This table holds the distance to the site's neighbours and change in volume per atom that I calculated for 17 point defects in crystals that contain chromium. The calculations were done with SevenNet-0 in SevenNet.

\begin{tabular}{lrrrr}
\hline
crystal & crystal structure & defect & mean distance to neighbours (Å) & change in volume (\%) \\
\hline
CrFeN2 & P3m1 & 25\% S & 2.2522 & 11.857 \\
Hf4CrN5 & I4/m & P-doped, cell of 30 atoms & 2.4316 & 4.500 \\
Cr23C6 & Fm-3m & Si-doped, cell of 29 atoms & 2.3321 & 4.089 \\
TiCrB4 & P6/mmm & Hf-doped, cell of 24 atoms & 2.4129 & 2.464 \\
TiCrC2 & R-3m & Hf-doped, cell of 28 atoms & 2.2200 & 1.949 \\
Cr4AlCuS8 & F-43m & Br-doped, cell of 28 atoms & 2.5877 & 1.858 \\
CrCuS2 & R3m & Cl-doped, cell of 28 atoms & 2.7982 & 1.744 \\
Cr3Ir & Pm-3n & 12.5\% Au & 2.6761 & 1.085 \\
Cr2AlC & P6\_3/mmc & Ga-doped, cell of 32 atoms & 2.7536 & -0.045 \\
NaCrS2 & R-3m & 25\% P & 2.3900 & -0.337 \\
CrW2MoC4 & Pmm2 & 25\% Re & 2.1489 & -0.641 \\
Sr3CrN3 & P6\_3/m & Ni-doped, cell of 28 atoms & 1.9059 & -0.657 \\
TaNbCr4 & F-43m & Mn-doped, cell of 24 atoms & 2.8764 & -1.490 \\
NaCrSe2 & R-3m & Mg-doped, cell of 28 atoms & 2.8368 & -1.814 \\
CrSb2 & I4/mcm & Ge-doped, cell of 24 atoms & 2.7560 & -2.266 \\
ZrTi2Cr2N5 & R3m & Ni-doped, cell of 40 atoms & 2.0746 & -2.446 \\
CrF2 & P2\_1/c & 4.17\% O, −1.2\% biaxial strain in the (100) plane & 1.9516 & -2.943 \\
\hline
\end{tabular}

I find the largest distance to the site's neighbours for Mn-doped TaNbCr4 (2.8764 Å) and the smallest for Ni-doped Sr3CrN3 (1.9059 Å). In this table, knowing the change in volume per atom of a crystal tells me little about its distance to the site's neighbours. Averaged over the 4 crystals that contain nitrogen, the distance to the site's neighbours is 2.1661 Å, against 2.5185 Å for the remaining ones.